Films with (001) faces: work function, surface energy and mean nearest-neighbour distance

The table holds work function, surface energy and mean nearest-neighbour distance for 7 films with (001) faces. The values come from PBEsol calculations run in VASP.

| crystal | crystal structure | film | work function (eV) | surface energy (J/m²) | mean nearest-neighbour distance (Å) |
|---|---|---|---|---|---|
| ScN(001) | rock salt | 9.0 Å | 3.552 | 1.35 | 2.175 |
| Al2CuPt(001) | P2_1 | 4.8 Å | 4.611 | 1.23 | 2.460 |
| Pt2Mo(001) | Immm | 8.3 Å | 5.537 | 2.66 | 2.686 |
| Al(001) | fcc | 16.1 Å | 4.210 | 1.16 | 2.818 |
| Ag(001) | fcc | 14.2 Å | 4.436 | 1.07 | 2.852 |
| MgAl(001) | P2/m | 7.6 Å | 3.728 | 0.67 | 2.892 |
| In(001) | I4/mmm | 18.0 Å | 4.023 | 0.50 | 3.278 |

Crystals with a higher surface energy mostly have a smaller mean nearest-neighbour distance. Compare Pt2Mo(001) with ScN(001): surface energy 2.66 J/m² against 1.35 J/m², mean nearest-neighbour distance 2.686 Å against 2.175 Å. The surface energy of Pt2Mo(001) is higher, yet its mean nearest-neighbour distance is larger. Surface energy ranges from 0.50 J/m² for In(001) to 2.66 J/m² for Pt2Mo(001).